Crystals of space group P-4m2 and their calculated maximum atomic spin moment and density of states near the Fermi level

Table 1 gives calculated values of maximum atomic spin moment and density of states near the Fermi level for 13 crystals of space group P-4m2. The calculations used r2SCAN and were run in VASP. The crystal structures were relaxed beforehand with PBEsol. The mean atomic mass is not a calculated result. It follows directly from the chemical formula.

```
crystal     max. spin moment of an atom (μB)  mean atomic mass (u)  DOS within 0.2 eV of the Fermi level (states/eV per atom)
Ca2HfMnBi4                             3.822                 143.7                                                      0.384
MnCoPd3Pt3                             4.028                 127.3                                                      0.720
Zr2FeBiTe2                             2.800                 117.1                                                      0.519
Fe3Pd3Pt2                              3.278                 109.6                                                      0.675
MnCoNi3Pt3                             3.889                 109.4                                                      0.598
Fe3Co3PtW                              2.886                  90.4                                                      0.630
MnFe3CoPd3                             3.930                  75.1                                                      0.507
Co4Ni3Cu                               1.898                  59.4                                                      1.009
Fe2Co3Ni3                              2.966                  58.1                                                      0.624
Mn2Co3Ni3                              3.468                  57.8                                                      0.752
RbCrCuN2                               2.407                  45.8                                                      0.297
TiMoS4                                 1.576                  45.3                                                      0.180
NbVO4                                  1.808                  34.6                                                      0.078
```

Crystals with a higher mean atomic mass tend to have a larger maximum atomic spin moment. Zr2FeBiTe2 runs against this tendency when compared with MnFe3CoPd3. Its mean atomic mass is higher, with 117.1 u as opposed to 75.1 u. Its maximum atomic spin moment, however, is smaller, with 2.800 μB as opposed to 3.930 μB. Crystals that contain manganese number 5 in this table. Their mean maximum atomic spin moment is 3.827 μB, compared with 2.452 μB for the others.